### Computed effective electron mass and volume per atom for crystals that contain zinc

Calculations with r2SCAN, carried out in the unnamed plane-wave code, provide the effective electron mass and volume per atom of the 15 crystals that contain zinc listed below.

\begin{tabular}{lrr}
\hline
crystal & electron mass (mₑ) & volume per atom (Å³) \\
\hline
ZnMoO4 (I4\_1/a) & 1.1 & 11.24 \\
ZnGeO2 (R-3m) & 0.4 & 11.41 \\
HfZnO3 (R-3) & 0.4 & 11.53 \\
MgZnO2 (Cm) & 0.3 & 11.81 \\
SrZn2O3 (Cmmm) & 0.4 & 13.89 \\
CsLiZnF4 (P4/mmm) & 0.5 & 16.14 \\
MgZn4S4O (Imm2) & 0.2 & 18.02 \\
Zn2AlAgS4 (I-42m) & 0.2 & 20.38 \\
ZnBe2CdSe4 (Cm) & 0.2 & 21.07 \\
CdZnS2 (P3m1) & 0.2 & 22.38 \\
ZnCdHg4S6 (Cm) & 0.1 & 24.70 \\
Zn5Te3S2 (R3m) & 0.2 & 24.87 \\
ZnPbS2 (P-4m2) & 0.4 & 26.43 \\
Zn2CdTe3 (P3m1) & 0.1 & 30.71 \\
ZnCd2Te3 (Cmc2\_1) & 0.1 & 32.87 \\
\hline
\end{tabular}

The volume per atom tends to decrease as the effective electron mass increases. Crystals whose effective electron mass is larger mostly show a smaller volume per atom. The tendency is not followed by ZnPbS2 and MgZn4S4O. Here ZnPbS2 has the larger effective electron mass, 0.4 mₑ compared with 0.2 mₑ, while its volume per atom of 26.43 Å³ is larger than the value of 18.02 Å³ for MgZn4S4O. At 32.87 Å³, the volume per atom of ZnCd2Te3 is the largest in this set. That of ZnMoO4, at 11.24 Å³, is the smallest.

The calculations say nothing about whether these crystals can be made, and some of them have so far existed only on paper.